# Calculated surface energy and mean nearest-neighbour distance of films that contain palladium

For 13 films that contain palladium, the surface energy and mean nearest-neighbour distance were calculated with PET-OMat-S, using UPET. The values are collected below.

\begin{tabular}{lrrrr}
\hline
crystal & crystal structure & film & surface energy (J/m²) & mean nearest-neighbour distance (Å) \\
\hline
PdTe2(001) & Pa-3 & 13.4 Å & 0.2 & 2.73 \\
PdPtSn8(100) & C222 & 6.4 Å & 0.4 & 2.77 \\
PdBi2(100) & I4/mmm & 8.4 Å & 0.4 & 2.88 \\
Al2Ga2PdGe(11-20) & R3m & 8.6 Å & 0.7 & 2.55 \\
Zn2AuPd(110) & Heusler & 6.6 Å & 0.8 & 2.66 \\
Ca2Pd2Ge(100) & Fdd2 & 4.9 Å & 1.0 & 2.66 \\
CoPdAs(010) & Pnma & 7.4 Å & 1.3 & 2.38 \\
PdPtSi2(010) & P2\_1/m & 7.2 Å & 1.3 & 2.40 \\
NiPdSi2(010) & Pmc2\_1 & 17.5 Å & 1.5 & 2.35 \\
FeCoPd2(110) & Pmmm & 8.7 Å & 1.6 & 2.54 \\
CoPd(11-20) & WC type & 6.6 Å & 1.7 & 2.47 \\
Ni2Pd(11-20) & P-3m1 & 5.2 Å & 1.9 & 2.44 \\
CoNiPd(100) & I4mm & 6.6 Å & 2.0 & 2.44 \\
\hline
\end{tabular}

On the whole, the mean nearest-neighbour distance falls as the surface energy rises: where the surface energy is higher, the mean nearest-neighbour distance tends to be smaller. One case against the tendency: CoPd(11-20) has a surface energy of 1.7 J/m² and CoPdAs(010) one of 1.3 J/m², but the mean nearest-neighbour distance of CoPd(11-20) (2.47 Å) is larger than that of CoPdAs(010) (2.38 Å). The mean nearest-neighbour distance ranges from 2.35 Å for NiPdSi2(010) up to 2.88 Å for PdBi2(100).